### Results for point defects in crystals that contain gallium: distance to the site's neighbours, maximum gap near the Fermi level and maximum atomic spin moment

The table lists the distance to the site's neighbours, maximum gap near the Fermi level and maximum atomic spin moment of 10 point defects in crystals that contain gallium, calculated with PBE in GPAW 26.7.0.

<table>
<tr><th>crystal</th><th>crystal structure</th><th>defect</th><th>mean distance to neighbours (Å)</th><th>max. gap near the Fermi level (eV)</th><th>max. spin moment of an atom (μB)</th></tr>
<tr><td>GaF3</td><td>R-3c</td><td>Fe-doped, cell of 32 atoms</td><td>1.9597</td><td>1.922</td><td>4.160</td></tr>
<tr><td>GaInS3</td><td>Cm</td><td>25% Ti</td><td>2.3445</td><td>0.759</td><td>0.605</td></tr>
<tr><td>MnGa2S4</td><td>I-4</td><td>25% Zn</td><td>2.3498</td><td>0.629</td><td>3.869</td></tr>
<tr><td>GaS</td><td>–</td><td>5.56% As, sheet</td><td>2.4231</td><td>1.475</td><td>0.167</td></tr>
<tr><td>Ga2SeS</td><td>–</td><td>As-doped, sheet, cell of 32 atoms</td><td>2.4374</td><td>1.376</td><td>0.160</td></tr>
<tr><td>GaSe</td><td>–</td><td>12.5% As, sheet</td><td>2.4393</td><td>1.172</td><td>0.145</td></tr>
<tr><td>Ga2HgSe4</td><td>I-4</td><td>10% Ti</td><td>2.4691</td><td>1.020</td><td>0.603</td></tr>
<tr><td>GaInSeS</td><td>–</td><td>Zn-doped, sheet, cell of 36 atoms</td><td>2.4895</td><td>0.880</td><td>0.097</td></tr>
<tr><td>LiGaS2</td><td>I-42d</td><td>As-doped, cell of 32 atoms</td><td>2.5535</td><td>1.669</td><td>0.290</td></tr>
<tr><td>Ga2In2SeS3</td><td>Pm</td><td>Pb-doped, cell of 32 atoms</td><td>2.7868</td><td>0.885</td><td>0.150</td></tr>
</table>

- The largest maximum atomic spin moment in the table belongs to Fe-doped GaF3 (4.160 μB), the smallest to Zn-doped GaInSeS (0.097 μB).
- Crystals with a larger distance to the site's neighbours mostly have a smaller maximum atomic spin moment, though not without exception.
- As-doped LiGaS2 has a larger distance to the site's neighbours than GaSe with 12.5% As (2.5535 Å against 2.4393 Å), yet its maximum atomic spin moment is larger: 0.290 μB against 0.145 μB.
- Likewise, Ga2HgSe4 with 10% Ti has a larger distance to the site's neighbours than GaS with 5.56% As, with 2.4691 Å against 2.4231 Å, and yet the maximum atomic spin moment of Ga2HgSe4 with 10% Ti, at 0.603 μB, is larger than the value of 0.167 μB for GaS with 5.56% As.
- For the 5 crystals that contain selenium, the mean maximum atomic spin moment comes to 0.231 μB. The remaining crystals average 1.818 μB.